Here you find 7 films that contain sodium. For each of them, the minimum direct gap, ionisation energy and electron affinity were calculated with PBE0@PBE in GPAW, and the table shows the results. Note the two steps: the structures were relaxed with PBE, and the properties were calculated afterwards with a different method.

```
crystal	crystal structure	film	minimum direct gap (eV)	ionisation energy (eV)	electron affinity (eV)
NaH(110)	rock salt	8.5 Å	5.16	5.1	0.868
NaYF4(11-20)	R-3m	3.9 Å	9.49	10.5	1.104
NaLaSeO(11-20)	R3m	16.0 Å	3.25	4.9	1.674
Na2Te(010)	Pnma	9.6 Å	3.02	5.1	2.093
Na2LiGaAs2(110)	Cmce	13.9 Å	1.99	4.8	2.890
NaSbO3(10-11)	R-3	4.5 Å	4.80	8.1	3.358
Na2Bi2TeS3(010)	Cm	6.3 Å	1.81	5.4	3.637
```

The largest minimum direct gap in the table belongs to NaYF4(11-20) and the smallest minimum direct gap to Na2Bi2TeS3(010). As a tendency, a crystal with a larger electron affinity has a smaller minimum direct gap. One exception is NaSbO3(10-11), whose electron affinity of 3.358 eV is larger than the 2.093 eV of Na2Te(010), whilst its minimum direct gap, 4.80 eV, is larger than 3.02 eV.